## Table of volume per atom and transverse speed of sound for crystals that contain tantalum

The table lists the volume per atom and transverse speed of sound of 17 crystals that contain tantalum, calculated with PET-OMat-S in UPET. No calculation is needed for the mean atomic mass, which follows from the formula.

```
crystal,volume per atom (Å³),mean atomic mass (u),transverse speed of sound (km/s)
Ta8Co (I4/mmm),17.385,167.4,1.748
TaTlPt (half-Heusler),21.052,193.5,1.868
TaCrN2 (P3m1),11.969,65.2,2.189
Ta8Ni3Pt (I4/m),16.182,151.6,2.250
Ta4NiPt (I422),16.729,162.9,2.327
TaCoCu (Cmcm),13.198,101.1,2.376
Ta2W2Mo3 (C2/m),16.500,145.3,2.556
Ta6CN2 (P-31c),13.617,125.1,2.878
TaNb2P3 (P2/m),16.517,76.6,2.930
Ta2WMoP4 (Pm),15.465,95.7,2.942
TaNbP8 (P4/mmm),17.006,52.2,3.451
Ta3VP4 (Pmm2),15.339,89.7,3.513
TaC (rock salt),11.222,96.5,3.537
Li2TaSbO6 (R-3),10.796,41.3,3.984
TaAl10W (P312),15.834,52.9,4.027
TaNbVN3 (P3),10.976,61.1,4.089
ZrTi2TaSi8 (C222),14.962,49.4,4.316
```

In the table, the highest transverse speed of sound belongs to ZrTi2TaSi8 (4.316 km/s) and the lowest transverse speed of sound to Ta8Co (1.748 km/s). As a tendency, crystals whose mean atomic mass is higher have a lower transverse speed of sound. An exception is Ta6CN2: its mean atomic mass is higher than that of TaCrN2 (125.1 u against 65.2 u), yet its transverse speed of sound is higher (2.878 km/s against 2.189 km/s). TaC likewise departs from the trend. With a higher mean atomic mass than TaNb2P3 (96.5 u against 76.6 u), it has a transverse speed of sound that is higher, 3.537 km/s against 2.930 km/s. For the 3 crystals that contain platinum, the transverse speed of sound averages 2.148 km/s. The remaining crystals average 3.181 km/s. Whether every one of these crystals can be made is not settled by such calculations. Some exist only on paper.